Shear modulus, elastic constant C33, elastic constant C13 and mean nearest-neighbour distance of crystals that contain titanium

This table covers 15 crystals that contain titanium. The columns give shear modulus, elastic constant C33, elastic constant C13 and mean nearest-neighbour distance, calculated with PET-OMAD-S in UPET.

| crystal | structure | shear modulus (GPa) | C33 (GPa) | C13 (GPa) | mean nearest-neighbour distance (Å) |
|---|---|---|---|---|---|
| TiMoCN | R3m | 161.5 | 474.3 | 197 | 2.107 |
| Zr3Hf2TiN6 | P3m1 | 141.3 | 373.0 | 186 | 2.223 |
| Ti3VC2N2 | R-3m | 172.7 | 459.7 | 180 | 2.089 |
| TiNbN2 | R3m | 46.7 | 323.9 | 180 | 1.979 |
| TiAlC2 | R-3m | 105.2 | 356.2 | 179 | 2.136 |
| ZrTiTa12 | R-3 | 24.1 | 198.9 | 142 | 2.821 |
| TiSi2C3 | I-4m2 | 76.3 | 317.2 | 135 | 1.916 |
| TiVCN | P4/mmm | 164.8 | 621.6 | 121 | 2.066 |
| HfTi2Ta2Si5 | R3m | 46.3 | 147.9 | 120 | 2.539 |
| Ba2TiMoO6 | P4/mmm | 100.2 | 304.2 | 112 | 2.149 |
| TiMoCN | P4/mmm | 136.5 | 631.4 | 109 | 2.120 |
| Ti8V2C3N3 | P3m1 | 65.8 | 328.0 | 102 | 2.178 |
| TiCu | R-3m | 29.8 | 221.8 | 86 | 2.656 |
| Li2TiWO6 | R3 | 68.7 | 240.1 | 69 | 1.877 |
| TiAl | I4_1/amd | 42.7 | 183.0 | 56 | 2.713 |

- The shear modulus is highest for Ti3VC2N2 (172.7 GPa) and lowest for ZrTiTa12 (24.1 GPa).
- Where the elastic constant C33 is higher, the shear modulus is mostly higher too.
- TiMoCN (P4/mmm) does not follow this. Its elastic constant C33 is higher than that of Ti3VC2N2, 631.4 GPa against 459.7 GPa. Yet its shear modulus is lower: 136.5 GPa against 172.7 GPa.
- A further exception follows. Ti8V2C3N3 has a higher elastic constant C33 than Ba2TiMoO6 (328.0 GPa against 304.2 GPa). Its shear modulus is lower (65.8 GPa against 100.2 GPa).